# Change in volume per atom and distance to the site's neighbours: results for point defects in crystals that contain selenium

Here are the calculated change in volume per atom and distance to the site's neighbours of 15 point defects in crystals that contain selenium. Method: LDA, run in Quantum ESPRESSO.

```
crystal      crystal structure                                                                defect  change in volume (%)  mean distance to neighbours (Å)
CrSe2                 P6_3/mmc                         25% I, +1% biaxial strain in the (0001) plane                  3.66                            2.640
MoSe2                 P6_3/mmc                                                                25% Au                  2.83                            2.745
Se                      P3_221                                                              5.56% Te                  2.27                            2.631
Mo2TeSe2S                 P3m1                                                                25% Br                  1.43                            2.664
Sb2TeSe2                   R3m                         25% I, −1% biaxial strain in the (0001) plane                  1.31                            3.100
ZnCdSeS                   P3m1  Sb-doped, −1.5% biaxial strain in the (0001) plane, cell of 36 atoms                  1.14                            2.618
Ga4Te3Se                  P3m1                                                                25% Cd                 −0.19                            2.711
GaInTeSe                 P-6m2                                                                25% Si                 −0.53                            2.542
MoTeSe                   P-6m2                                                              12.5% As                 −1.34                            2.529
Mo4Se5S3                    Pm                                                                20% As                 −1.87                            2.526
Cd3HgTe2Se2               Pmm2                         25% As, −1% biaxial strain in the (001) plane                 −2.04                            2.558
InHgPSe                    R3m                                                                25% Ga                 −2.83                            2.409
MoSeS                    P-6m2                                                                 25% N                 −4.38                            2.031
PtSn2Se5S                   Cm                                                                20% As                 −5.49                            2.635
Hg4TeSe2S                 Amm2                                                                25% Cu                 −9.24                            2.413
```

The largest distance to the site's neighbours is found for Sb2TeSe2 with 25% I (3.100 Å), the smallest distance to the site's neighbours for MoSeS with 25% N (2.031 Å). Crystals with a larger distance to the site's neighbours mostly have a larger change in volume per atom as well. The trend fails for PtSn2Se5S with 20% As and MoTeSe with 12.5% As. PtSn2Se5S with 20% As has the larger distance to the site's neighbours of the two, 2.635 Å against 2.529 Å. Still, its change in volume per atom is smaller, at −5.49 % against −1.34 %.